Crystals that contain tellurium compared by density of states near the Fermi level and Fermi velocity

For 11 crystals that contain tellurium, the table gives density of states near the Fermi level and Fermi velocity. The values come from LAK calculations that I run in VASP 6.6.1. For the structures, I rely on relaxations done with r2SCAN before the present calculations. I include the mean atomic mass for comparison, but it comes straight from the formula, not from the calculations.

```
crystal   structure  DOS within 0.2 eV of the Fermi level (states/eV per atom)  mean Fermi velocity (×10⁵ m/s)  mean atomic mass (u)
In2PTe         R-3m                                                        0.2                          11.717                  97.1
AuBiTeSe        R3m                                                        0.3                           6.854                 153.1
HgPbTe2        R-3m                                                        0.3                           6.124                 165.7
In2TeS         R-3m                                                        0.5                           6.919                  97.3
In2TeN         R-3m                                                        0.3                           8.449                  92.8
InAuTe2         R3m                                                        0.2                           4.146                 141.7
AuSbTeSe        R3m                                                        0.3                           9.048                 131.3
HgSnTeS      P4/mmm                                                        0.3                           7.866                 119.7
In2TeO         R-3m                                                        0.3                           5.167                  93.3
Cd2TeS         R-3m                                                        0.2                           4.305                  96.1
InAuTeSe        R3m                                                        0.5                           5.836                 129.6
```

The Fermi velocity tells you little about the mean atomic mass here. The two show no clear link in this table. The Fermi velocity hardly separates AuBiTeSe (6.854 ×10⁵ m/s) from In2TeS (6.919 ×10⁵ m/s), while the mean atomic mass does: 153.1 u for AuBiTeSe, 97.3 u for In2TeS. Of all the crystals here, In2PTe comes out with the highest Fermi velocity (11.717 ×10⁵ m/s), while InAuTe2 has the lowest (4.146 ×10⁵ m/s). Whether all of these crystals can be made is not something these calculations show, and some exist only on paper.